For each of 13 crystals that contain lanthanum, we calculated the bulk modulus and volume per atom with PBE, using Quantum ESPRESSO.

| crystal | structure | bulk modulus (GPa) | volume per atom (Å³) |
|---|---|---|---|
| LaBiS3 | P3m1 | 54 | 26.597 |
| LaSe | rock salt | 69 | 28.461 |
| LaOF | R-3m | 106 | 16.224 |
| La2Se2S | P-6m2 | 48 | 35.215 |
| La2AlGaO6 | R-3 | 171 | 11.679 |
| LaOF | P4/nmm | 104 | 16.302 |
| NaLaAsI | P4/mmm | 38 | 31.724 |
| LaBi | rock salt | 47 | 36.946 |
| LaMg2 | cubic Laves | 36 | 28.302 |
| NaLaO2 | I4_1/amd | 83 | 16.671 |
| NaLaBiI | P4/mmm | 31 | 36.263 |
| LiLa | P4/mmm | 23 | 29.386 |
| La3Sn | Cu3Au type | 43 | 32.168 |

La2AlGaO6 has the highest bulk modulus in the set, at 171 GPa, while the lowest bulk modulus belongs to LiLa, at 23 GPa. There is a general trend for the volume per atom to fall as the bulk modulus rises, although it does not hold for every crystal. LaBi goes against the trend when set beside LiLa. Its bulk modulus is higher, 47 GPa against 23 GPa, while its volume per atom is larger, 36.946 Å³ against 29.386 Å³. Among the crystals that contain oxygen, 4 in number, the mean bulk modulus is 116 GPa, against 43 GPa among the others. The densities here are likely slightly too low, because PBE usually gives volumes slightly larger than measured.